This table collects calculated formation energy, mean nearest-neighbour distance and c-axis lattice thermal conductivity at 300 K for 14 crystals that contain aluminium, obtained with PET-OMAD-S as implemented in UPET 0.3.1.

| crystal | structure | formation energy (eV/atom) | mean nearest-neighbour distance (Å) | c-axis lattice thermal conductivity at 300 K (W/(m K)) |
|---|---|---|---|---|
| AlIn2Sb3 | P3m1 | −0.077 | 2.74 | 8 |
| InAlSb2 | P3m1 | −0.080 | 2.71 | 9 |
| AlGaBiAs | P3m1 | −0.088 | 2.56 | 2 |
| AlGa3InAs5 | R3m | −0.294 | 2.47 | 9 |
| Al2InSbP2 | I-4m2 | −0.261 | 2.47 | 16 |
| Ga3AlAs4 | P3m1 | −0.336 | 2.45 | 20 |
| Zn2AlAgSe4 | I-42m | −0.615 | 2.44 | 4 |
| Al3InAs2P2 | P-4m2 | −0.418 | 2.43 | 9 |
| AlGa2In2P5 | R3m | −0.325 | 2.41 | 19 |
| AlGa3InP5 | R3m | −0.374 | 2.37 | 17 |
| ScAlInN3 | P3m1 | −1.007 | 2.17 | 8 |
| Al2InN3 | I-4m2 | −0.940 | 1.95 | 48 |
| ScAl2N3 | I-4m2 | −1.493 | 1.94 | 56 |
| MgAl2GeN4 | I-4 | −1.054 | 1.91 | 75 |

For c-axis lattice thermal conductivity at 300 K, the extremes are MgAl2GeN4 with 75 W/(m K) and AlGaBiAs with 2 W/(m K). In general, a larger mean nearest-neighbour distance goes with a lower c-axis lattice thermal conductivity at 300 K in this table, though not in every case. Compared with ScAlInN3, Ga3AlAs4 has the larger mean nearest-neighbour distance (2.45 Å against 2.17 Å), but its c-axis lattice thermal conductivity at 300 K, 20 W/(m K), is higher than the 8 W/(m K) of ScAlInN3. Averaged over the 4 crystals that contain nitrogen, the c-axis lattice thermal conductivity at 300 K is 47 W/(m K), compared with 11 W/(m K) for the rest.